For 13 crystals of four elements, band gap, effective electron mass, mean nearest-neighbour distance and formation energy were calculated with r2SCAN in GPAW and are tabulated below.

```
crystal	band gap (eV)	electron mass (mₑ)	mean nearest-neighbour distance (Å)	formation energy (eV/atom)
Cs2SnBr5Cl (I4mm)	1.909	0.443	2.86	-1.62
HgPb3Se2S2 (Cm)	0.661	0.325	2.74	-0.46
AlGaAg2Te4 (I-4)	1.170	0.116	2.67	-0.40
NbAg3Te3Se (R3m)	1.162	1.093	2.62	-0.37
Zn3SnSe2S2 (Cmm2)	0.680	0.287	2.40	-0.67
NbCu3Te2S2 (Cmm2)	1.195	0.974	2.40	-0.56
Na3BSe2S (Cc)	2.617	1.394	2.31	-1.02
Ba3HfSn2O9 (P4/mmm)	2.248	0.277	2.24	-2.85
ScTaPb2O6 (Fm-3m)	3.038	0.289	2.17	-2.57
Ba2TiSnO6 (Pmm2)	2.709	0.393	2.14	-2.91
SrTi2PbO6 (Fm-3m)	2.321	0.656	2.13	-2.97
LaYAl2O6 (R3)	4.624	0.749	2.01	-3.32
LuScSi2O7 (C2)	5.296	2.189	1.73	-3.42
```

Crystals whose formation energy is higher tend to have a larger mean nearest-neighbour distance as well. This does not hold for NbAg3Te3Se and Cs2SnBr5Cl. Although NbAg3Te3Se has the higher formation energy (−0.37 eV/atom against −1.62 eV/atom), its mean nearest-neighbour distance of 2.62 Å is smaller than the 2.86 Å of Cs2SnBr5Cl. The largest mean nearest-neighbour distance belongs to Cs2SnBr5Cl (2.86 Å), the smallest to LuScSi2O7 (1.73 Å). Such calculations do not establish that each crystal can be made, and some of them exist only on paper.